Calculations with PBEsol in GPAW 26.7.0 supplied the density of states near the Fermi level and defect formation energy shown for the 12 hydrogen interstitials in this table.

| crystal | crystal structure | defect | DOS within 0.4 eV of the Fermi level (states/eV per atom) | defect formation energy (eV) |
|---|---|---|---|---|
| WSiGe | P4/nmm | H interstitial, cell of 25 atoms | 0.2 | 1.095 |
| CuSe2 | Pnnm | H interstitial, cell of 25 atoms | 0.4 | 0.602 |
| Ta2N | P-31m | H interstitial, cell of 28 atoms | 0.4 | 0.067 |
| HfGe2 | Cmcm | H interstitial, cell of 31 atoms | 0.3 | 1.012 |
| WGe2 | I4/mmm | H interstitial, cell of 49 atoms | 0.3 | 1.008 |
| LaMg4Si3 | P4/mmm | H interstitial, cell of 33 atoms | 0.3 | -0.069 |
| Ga3BAs4 | P3m1 | H interstitial, cell of 33 atoms | 0.1 | 0.041 |
| Ta2Nb3CN4 | Cm | H interstitial, cell of 31 atoms | 0.2 | 0.018 |
| Ge5C | I-4m2 | H interstitial, cell of 31 atoms | 0.2 | -0.533 |
| Re2W | P-3m1 | H interstitial, cell of 25 atoms | 0.8 | -0.013 |
| TaN | WC type | H interstitial, cell of 37 atoms | 0.1 | 1.008 |
| HfSi2 | Cmcm | H interstitial, cell of 31 atoms | 0.3 | 0.973 |

No consistent pattern links the defect formation energy to the density of states near the Fermi level among these crystals. The defect formation energy ranges from -0.533 eV for the H interstitial in Ge5C to 1.095 eV for the H interstitial in WSiGe. The energies listed are for neutral defects, with atoms exchanged against the pure elements.